# Oxygen interstitials in crystals that contain phosphorus and their defect formation energy and maximum shift of a host atom

Below, 13 oxygen interstitials in crystals that contain phosphorus are listed together with their defect formation energy and maximum shift of a host atom. All values were obtained from calculations with r2SCAN in the unnamed plane-wave code.

| crystal | crystal structure | defect | defect formation energy (eV) | max. shift of a host atom (Å) |
|---|---|---|---|---|
| BaSnP2O8 | C2/m | O interstitial, cell of 37 atoms | 2.0 | 1.0 |
| BPO4 | I-4 | O interstitial, cell of 49 atoms | 2.9 | 0.7 |
| Al2Ga2AsPN2 | P2 | O interstitial, cell of 33 atoms | -1.1 | 0.7 |
| V5P3N | P6_3/mcm | O interstitial, cell of 37 atoms | 2.2 | 0.7 |
| Ga3PO7 | R3m | O interstitial, cell of 34 atoms | 2.3 | 0.7 |
| SrZrNi4P4 | C2/m | O interstitial, cell of 31 atoms | -1.1 | 0.6 |
| Ga6AsP5 | P3m1 | O interstitial, cell of 37 atoms | -1.2 | 0.6 |
| ZnSnAsP | Cc | O interstitial, cell of 33 atoms | -1.4 | 0.5 |
| In4As2PN | Cm | O interstitial, cell of 33 atoms | -1.6 | 0.5 |
| Ga2InP3 | I-4m2 | O interstitial, cell of 31 atoms | -1.4 | 0.5 |
| Al5GaP6 | Cm | O interstitial, cell of 49 atoms | -1.9 | 0.5 |
| Ga4In2Sb3P3 | Pmm2 | O interstitial, cell of 25 atoms | -1.8 | 0.4 |
| Ta2BP | R-3m | O interstitial, cell of 29 atoms | -0.7 | 0.2 |

Crystals with a higher defect formation energy tend to have a larger maximum shift of a host atom as well. One departure is seen for the O interstitial in Ta2BP, whose defect formation energy of -0.7 eV is higher than the -1.4 eV of the O interstitial in ZnSnAsP, while its maximum shift of a host atom of 0.2 Å is smaller than the 0.5 Å of the O interstitial in ZnSnAsP. Averaged over the 3 crystals that contain oxygen, the defect formation energy is 2.4 eV, compared with -1.0 eV for the rest of the table.

Only neutral defects are considered, and the exchange of atoms is taken to be with the pure elements.